Calculated values of band gaps for crystals of space group P4/mmm that contain oxygen

Using PBE in FLEUR, we calculated the band gaps of 17 crystals of space group P4/mmm that contain oxygen, which the table below summarizes. The calculations start from structures previously relaxed with PBEsol. Unlike the other columns, the mean atomic mass is derived from the formula rather than calculated.

| crystal | mean atomic mass (u) | band gap (eV) |
|---|---|---|
| BaSnTeO2 | 83.13 | 0.000 |
| BaHf2PbO6 | 79.75 | 3.459 |
| HfWO4 | 71.05 | 0.000 |
| Ba2ZrHfO6 | 64.04 | 3.359 |
| Ba2NbInO6 | 57.84 | 0.166 |
| LuSc2BiO6 | 56.99 | 1.280 |
| In3ClO4 | 55.49 | 0.000 |
| LuAl2BiO6 | 53.39 | 2.467 |
| ZnCdO2 | 52.45 | 0.000 |
| Ba2ScNbO6 | 50.85 | 0.597 |
| BaSrNb2O6 | 50.68 | 0.000 |
| K3Ta2NbO9 | 47.74 | 1.645 |
| La2ZnSiO6 | 46.73 | 0.797 |
| Ca2SeO | 43.78 | 2.029 |
| BaSrTi2O6 | 41.67 | 1.866 |
| Sr2MnCoO6 | 38.51 | 0.000 |
| KLaTi2O6 | 36.97 | 1.890 |

LuAl2BiO6 and ZnCdO2 have nearly the same mean atomic mass (53.39 u and 52.45 u) but clearly different values of the band gap (2.467 eV and 0.000 eV). Across these crystals, the band gap does not follow the mean atomic mass in any clear way. The 3 crystals that contain hafnium have a mean band gap of 2.273 eV, compared with 0.910 eV for the others.